### Results for crystals that contain magnesium: formation energy, volume per atom and band gap

Using PBE in Quantum ESPRESSO, we obtain the formation energy, volume per atom and band gap of 7 crystals that contain magnesium. The table below lists the results.

```
crystal	structure	formation energy (eV/atom)	volume per atom (Å³)	band gap (eV)
Mg3ScAg4	Im-3m	-0.2167	19.16	0.0
MgVPBr	P4/mmm	-0.3173	19.15	0.0
MgAu3	Cmmm	-0.3958	17.72	0.0
MgSnO2	P2_1/m	-1.7979	17.00	2.0
Na2MgSiO4	Pc	-2.4532	13.11	3.8
CaMgF4	Pmmn	-3.6622	12.16	6.5
Mg2SiO4	P-3m1	-2.4957	10.82	3.0
```

Mg3ScAg4 has the largest volume per atom in the table, 19.16 Å³, and Mg2SiO4 has the smallest, 10.82 Å³. On the whole, the formation energy rises with the volume per atom, with some exceptions.

The tendency does not hold for CaMgF4 and Mg2SiO4. With 12.16 Å³ against 10.82 Å³, CaMgF4 has the larger volume per atom, yet its formation energy is lower: -3.6622 eV/atom against -2.4957 eV/atom. Of the crystals in the table, 3 contain oxygen. Their mean volume per atom is 13.64 Å³, that of the others 17.05 Å³. PBE tends to give band gaps below the measured values. The densities here come from PBE, which usually gives slightly large volumes and therefore slightly low densities.